Here we have 8 films with (11-20) faces that contain silicon, and for each of them the electron affinity and ionisation energy as calculated with HSE06. The calculations were run in VASP 6.6.1. For the structures themselves we relied on a previous relaxation with r2SCAN.

| crystal | crystal structure | film | electron affinity (eV) | ionisation energy (eV) |
|---|---|---|---|---|
| SrGaSiH(11-20) | P3m1 | 4.2 Å | 2.9 | 4.1 |
| ZnSiO3(11-20) | R3m | 11.0 Å | 3.5 | 8.0 |
| CdSiSbN(11-20) | P3m1 | 5.9 Å | 3.9 | 5.4 |
| TiSiC2(11-20) | P3m1 | 4.9 Å | 3.4 | 4.6 |
| Si(11-20) | R-3 | 16.4 Å, H-capped | 3.9 | 4.7 |
| CuSiAsS(11-20) | R3m | 7.5 Å | 4.5 | 5.8 |
| K2PtSi2(11-20) | P-3m1 | 5.7 Å | 2.4 | 3.2 |
| SiSn(11-20) | wurtzite | 8.4 Å, H-capped | 3.0 | 5.1 |

As a rule, though not a strict one, the crystals with a larger electron affinity are also those with a higher ionisation energy. CdSiSbN(11-20) does not fit this tendency: its electron affinity is larger than that of ZnSiO3(11-20) (3.9 eV against 3.5 eV), yet its ionisation energy is lower (5.4 eV against 8.0 eV). No crystal in the table exceeds ZnSiO3(11-20) in ionisation energy, which reaches 8.0 eV there, and none falls below K2PtSi2(11-20), at 3.2 eV.